Here, 17 crystals that contain barium are listed with their band gap and mean nearest-neighbour distance. Each value was computed with PBEsol in GPAW 26.7.0.

```
crystal     structure  band gap (eV)  mean nearest-neighbour distance (Å)
BaSeO3         P2_1/m          3.749                                 1.92
Ba6SiGeO10      I-42m          3.103                                 2.14
Ba3ZrTi2O9       P4mm          1.821                                 2.15
BaSrZrTiO6      F-43m          2.386                                 2.16
Ba3Ti2SnO9     P4/mmm          1.811                                 2.16
Ba3TiSn2O9     P4/mmm          1.563                                 2.18
Ba2ZrPbO6        I4/m          2.304                                 2.23
BaSrHf2O6      P4/mmm          3.592                                 2.23
Ba2SnPbO6       Fm-3m          0.000                                 2.25
BaSrPb2HF7       Amm2          3.129                                 2.46
BaIr2P2        I4/mmm          0.000                                 2.55
BaNi2BiAs        I4mm          0.000                                 2.60
BaSi2       CdI2 type          0.000                                 2.70
BaGe4          I4/mmm          0.000                                 2.84
BaAu5          P6/mmm          0.000                                 2.90
Ba2SbF         P4/mmm          0.000                                 2.93
Ba2PBr           R-3m          1.081                                 3.24
```

The mean nearest-neighbour distance and the band gap seem to move in opposite directions. There may be exceptions to this. The trend does not hold for BaSrPb2HF7 and Ba3Ti2SnO9. BaSrPb2HF7 has a mean nearest-neighbour distance of 2.46 Å, while Ba3Ti2SnO9 has 2.16 Å. However, BaSrPb2HF7 has a band gap of 3.129 eV, which is larger than the 1.811 eV of Ba3Ti2SnO9. The mean band gap differs between two groups. It is 3.036 eV for the 3 crystals that contain strontium. It is 1.102 eV for the others. Compare BaSrHf2O6 and Ba2SnPbO6. Their mean nearest-neighbour distance is almost the same, 2.23 Å and 2.25 Å. Their band gap is not, with 3.592 eV for BaSrHf2O6 and 0.000 eV for Ba2SnPbO6.